Calculated values of Poisson's ratio, formation energy, elastic constant C11 and elastic constant C44 are reported here for 8 crystals of space group I4/m. They were obtained with MACE at the MACE-MPA-0 level.

| crystal | Poisson's ratio | formation energy (eV/atom) | C11 (GPa) | C44 (GPa) |
|---|---|---|---|---|
| Mg4ZnO5 | 0.229 | -2.5598 | 270.85 | 123.6 |
| Mg4ZnS5 | 0.238 | -1.2407 | 130.01 | 50.8 |
| Sr2TiRuS6 | 0.338 | -1.1677 | 126.38 | 24.6 |
| Ba4PbO5 | 0.288 | -2.3036 | 119.55 | 31.5 |
| Ba4SrO5 | 0.265 | -2.6321 | 116.43 | 35.0 |
| Ag4TeSe5 | 0.342 | -0.0541 | 70.85 | 13.1 |
| Na4RhO4 | 0.290 | -1.3108 | 63.65 | 13.1 |
| Na4RuO4 | 0.251 | -1.3876 | 62.74 | 22.2 |

On the whole, the elastic constant C44 tends to be lower where the Poisson's ratio is higher. Ba4PbO5 and Na4RuO4 provide a counterexample. The Poisson's ratio of Ba4PbO5 is higher (0.288 against 0.251), but the elastic constant C44 of Ba4PbO5 is higher (31.5 GPa against 22.2 GPa). Ag4TeSe5 shows the highest Poisson's ratio of all entries, 0.342. At the other end of the range lies Mg4ZnO5, with 0.229. The mean Poisson's ratio is 0.265 for the 5 crystals that contain oxygen and 0.306 for those that do not.